Crystals of space group I4mm: calculated density and mean nearest-neighbour distance

Listed here are 10 crystals of space group I4mm together with their density and mean nearest-neighbour distance, as calculated in UPET at the PET-OMAD-S level. The mean atomic mass column is derived from the formula, not from the calculations.

```json
[
  {"crystal": "GaIn4As4P", "density (g/cm³)": 6.659, "mean nearest-neighbour distance (Å)": 2.70, "mean atomic mass (u)": 85.97},
  {"crystal": "W3MoSi7Ge", "density (g/cm³)": 9.368, "mean nearest-neighbour distance (Å)": 2.60, "mean atomic mass (u)": 76.39},
  {"crystal": "CrMo2TeO12", "density (g/cm³)": 4.059, "mean nearest-neighbour distance (Å)": 1.77, "mean atomic mass (u)": 35.22},
  {"crystal": "WSiS5", "density (g/cm³)": 3.066, "mean nearest-neighbour distance (Å)": 2.18, "mean atomic mass (u)": 53.18},
  {"crystal": "Sc3InBN5", "density (g/cm³)": 5.032, "mean nearest-neighbour distance (Å)": 1.93, "mean atomic mass (u)": 33.05},
  {"crystal": "LaFeGe3", "density (g/cm³)": 7.516, "mean nearest-neighbour distance (Å)": 2.45, "mean atomic mass (u)": 82.53},
  {"crystal": "InCuAg", "density (g/cm³)": 9.628, "mean nearest-neighbour distance (Å)": 2.74, "mean atomic mass (u)": 95.41},
  {"crystal": "Sr3HfTiO7", "density (g/cm³)": 6.103, "mean nearest-neighbour distance (Å)": 2.12, "mean atomic mass (u)": 50.10},
  {"crystal": "HfWS5", "density (g/cm³)": 3.660, "mean nearest-neighbour distance (Å)": 2.28, "mean atomic mass (u)": 74.66},
  {"crystal": "ZrAlMoN3", "density (g/cm³)": 7.036, "mean nearest-neighbour distance (Å)": 2.06, "mean atomic mass (u)": 42.70}
]
```

The largest mean nearest-neighbour distance here belongs to InCuAg (2.74 Å), and the smallest to CrMo2TeO12 (1.77 Å). On the whole, the mean nearest-neighbour distance tends to be larger where the mean atomic mass is higher. The tendency does not hold for CrMo2TeO12 and Sc3InBN5. Although CrMo2TeO12 has a higher mean atomic mass (35.22 u, against 33.05 u for Sc3InBN5), its mean nearest-neighbour distance of 1.77 Å is smaller than the 1.93 Å of Sc3InBN5.